# Mean nearest-neighbour distance and density in crystals of space group P3m1, calculated values

The mean nearest-neighbour distance and density shown for these 16 crystals of space group P3m1 come from PET-MAD-S 1.6 calculations run in UPET. The column of mean atomic mass is taken from the formula of each crystal.

```
crystal      mean nearest-neighbour distance (Å)  mean atomic mass (u)  density (g/cm³)
Zr2Ta                                      2.912                121.13              9.5
BaTlSiH                                    2.397                 92.70              6.4
Zn3HgTe4                                   2.669                113.39              6.2
GeSn2C                                     2.313                 80.52              6.1
Cd4HgTe5                                   2.838                128.82              6.1
Zr3CoNi2Si3                                2.466                 59.36              5.9
Cd3TeSe2                                   2.683                103.80              5.6
Cd4Te2SeS                                  2.676                101.98              5.5
CuAgCl2                                    2.358                 60.58              4.5
LiCuIBr                                    2.526                 69.32              4.3
SrGaSiH                                    2.103                 46.61              4.1
Al5GeSn2                                   2.727                 55.62              4.1
Hf3SnO8                                    1.929                 65.18              3.7
SiC7                                       1.571                 14.02              3.4
Al2GaP2N                                   2.151                 33.27              3.3
Si7C5                                      1.854                 21.39              3.1
```

As a rule, the mean atomic mass is higher where the mean nearest-neighbour distance is larger, with some exceptions. Al5GeSn2 has a larger mean nearest-neighbour distance than BaTlSiH (2.727 Å against 2.397 Å). Its mean atomic mass, at 55.62 u, is nevertheless lower than the 92.70 u of BaTlSiH. The tendency also fails for Zr3CoNi2Si3 compared with GeSn2C. Although Zr3CoNi2Si3 has a larger mean nearest-neighbour distance, 2.466 Å against 2.313 Å, its mean atomic mass is lower: 59.36 u against 80.52 u. Of the crystals listed, Zr2Ta has the largest mean nearest-neighbour distance, at 2.912 Å, and SiC7 the smallest, at 1.571 Å. The mean nearest-neighbour distance hardly separates Cd3TeSe2 from Al5GeSn2 (2.683 Å against 2.727 Å), while the mean atomic mass does (103.80 u against 55.62 u).